Point defects in crystals that contain oxygen: calculated distance to the site's neighbours, change in volume per atom and substitution energy

I calculated the distance to the site's neighbours, change in volume per atom and substitution energy of 9 point defects in crystals that contain oxygen with PET-MAD-S 1.6 in UPET 0.3.1 and list the results in the table below.

| crystal | crystal structure | defect | mean distance to neighbours (Å) | change in volume (%) | substitution energy (eV) |
|---|---|---|---|---|---|
| Ba2TiSnO6 | Fm-3m | Ga-doped, cell of 40 atoms | 2.01 | 0.07 | 5.984 |
| AlGaO3 | R3c | Ge-doped, cell of 40 atoms | 1.91 | 0.78 | 4.839 |
| MgO | wurtzite | In-doped, cell of 36 atoms | 2.08 | 2.18 | 3.864 |
| GeSn3O8 | Pmmm | Bi-doped, cell of 24 atoms | 2.15 | 2.93 | 3.315 |
| SiGeO4 | P-42_1m | Sb-doped, cell of 24 atoms | 1.96 | 3.41 | 2.725 |
| ZnCdSn2O6 | R3 | Sb-doped, cell of 40 atoms | 2.02 | 0.28 | 0.742 |
| CdSnO3 | R-3 | In-doped, cell of 40 atoms | 2.23 | -0.51 | -0.971 |
| Ba2ZrTaO6 | Fm-3m | Sc-doped, cell of 40 atoms | 2.13 | -0.65 | -1.715 |
| Ta3NbO8 | P4/mmm | Sc-doped, cell of 48 atoms | 2.21 | 0.17 | -4.632 |

As a rule, though not without exceptions, the crystals with a larger distance to the site's neighbours are those whose substitution energy is lower. Compare In-doped MgO and Sb-doped SiGeO4. The distance to the site's neighbours of In-doped MgO is larger (2.08 Å against 1.96 Å), but its substitution energy is higher (3.864 eV against 2.725 eV), contrary to the tendency. Likewise, the distance to the site's neighbours of Bi-doped GeSn3O8 (2.15 Å) is larger than that of Sb-doped ZnCdSn2O6 (2.02 Å), while the substitution energy of Bi-doped GeSn3O8 (3.315 eV) is higher than that of Sb-doped ZnCdSn2O6 (0.742 eV). Of all entries, Ga-doped Ba2TiSnO6 has the highest substitution energy (5.984 eV) and Sc-doped Ta3NbO8 the lowest (-4.632 eV).

The defects are treated as neutral, and each energy assumes that atoms are exchanged with the pure elements.